Bismuth-doped crystals: distance to the site's neighbours, substitution energy and density of states near the Fermi level

Listed below are the distance to the site's neighbours, substitution energy and density of states near the Fermi level of 14 bismuth-doped crystals, as calculated with r2SCAN in VASP 6.6.1.

| crystal | crystal structure | defect | mean distance to neighbours (Å) | substitution energy (eV) | DOS within 0.4 eV of the Fermi level (states/eV per atom) |
|---|---|---|---|---|---|
| HfTi2CN2 | P-3m1 | Bi-doped, cell of 24 atoms | 2.3788 | 8.44 | 0.30 |
| Ti2NbN3 | I4/mmm | Bi-doped, cell of 30 atoms | 2.3117 | 7.55 | 0.43 |
| TaC | rock salt | Bi-doped, cell of 54 atoms | 2.3383 | 7.43 | 0.26 |
| TaN | WC type | Bi-doped, cell of 36 atoms | 2.4271 | 7.32 | 0.08 |
| Zr2Hf2C3N | R-3m | Bi-doped, cell of 32 atoms | 2.4612 | 7.19 | 0.12 |
| W2B | I4/mcm | Bi-doped, cell of 24 atoms | 2.8638 | 5.55 | 0.48 |
| TaSi4C5 | P3m1 | Bi-doped, cell of 40 atoms | 2.4004 | 4.53 | 0.16 |
| Si5GeSn2 | R3m | Bi-doped, cell of 32 atoms | 2.7147 | 1.11 | 0.13 |
| SrAlSi | P-6m2 | Bi-doped, cell of 24 atoms | 2.6972 | 0.60 | 0.39 |
| SrAg4Sb2 | R-3m | Bi-doped, cell of 28 atoms | 3.1435 | 0.44 | 0.13 |
| Na2CdPb | F-43m | Bi-doped, cell of 32 atoms | 3.3446 | 0.39 | 0.22 |
| LiMgSb | half-Heusler | Bi-doped, cell of 24 atoms | 2.7755 | 0.38 | 0.17 |
| Cs4Au7Sn2 | R-3m | Bi-doped, cell of 26 atoms | 2.8682 | 0.36 | 0.29 |
| In | I4/mmm | Bi-doped, cell of 32 atoms | 3.3984 | 0.23 | 0.40 |

- Of all entries, Bi-doped In has the largest distance to the site's neighbours (3.3984 Å) and Bi-doped Ti2NbN3 the smallest (2.3117 Å).
- On the whole, substitution energy and distance to the site's neighbours move in opposite directions: where the substitution energy is higher, the distance to the site's neighbours tends to be smaller.
- One exception is Bi-doped W2B: its substitution energy is higher than that of Bi-doped SrAlSi (5.55 eV against 0.60 eV), yet its distance to the site's neighbours is larger, at 2.8638 Å against 2.6972 Å.

Each defect is neutral, with its energy given for atoms exchanged with the pure elements.